The table below lists the c-axis product of resistivity and mean free path and maximum zone-centre phonon frequency without LO shift of 8 crystals of two elements, all calculated with PBEsol in VASP.

```json
[
  {"crystal": "Cu3Pt2 (P-3m1)", "c-axis product of resistivity and mean free path (×10⁻¹⁶ Ω m²)": 11.2, "max. phonon at Γ, no LO shift (cm⁻¹)": 261.5},
  {"crystal": "SrIn4 (I4/mmm)", "c-axis product of resistivity and mean free path (×10⁻¹⁶ Ω m²)": 56.3, "max. phonon at Γ, no LO shift (cm⁻¹)": 177.4},
  {"crystal": "Nb2W3 (I4/mmm)", "c-axis product of resistivity and mean free path (×10⁻¹⁶ Ω m²)": 9.4, "max. phonon at Γ, no LO shift (cm⁻¹)": 257.0},
  {"crystal": "RuSi (CsCl type)", "c-axis product of resistivity and mean free path (×10⁻¹⁶ Ω m²)": 17.0, "max. phonon at Γ, no LO shift (cm⁻¹)": 240.2},
  {"crystal": "CaGa2 (R-3m)", "c-axis product of resistivity and mean free path (×10⁻¹⁶ Ω m²)": 23.0, "max. phonon at Γ, no LO shift (cm⁻¹)": 194.0},
  {"crystal": "Zr2Ga (I4/mcm)", "c-axis product of resistivity and mean free path (×10⁻¹⁶ Ω m²)": 8.9, "max. phonon at Γ, no LO shift (cm⁻¹)": 235.8},
  {"crystal": "AlCu (NiAs type)", "c-axis product of resistivity and mean free path (×10⁻¹⁶ Ω m²)": 11.5, "max. phonon at Γ, no LO shift (cm⁻¹)": 288.3},
  {"crystal": "Ti3Ru2 (I4/mmm)", "c-axis product of resistivity and mean free path (×10⁻¹⁶ Ω m²)": 69.5, "max. phonon at Γ, no LO shift (cm⁻¹)": 331.4}
]
```

Knowing the maximum zone-centre phonon frequency without LO shift of a crystal in this set says little about its c-axis product of resistivity and mean free path. Among these crystals, Ti3Ru2 has the highest maximum zone-centre phonon frequency without LO shift, at 331.4 cm⁻¹, while SrIn4 has the lowest, at 177.4 cm⁻¹.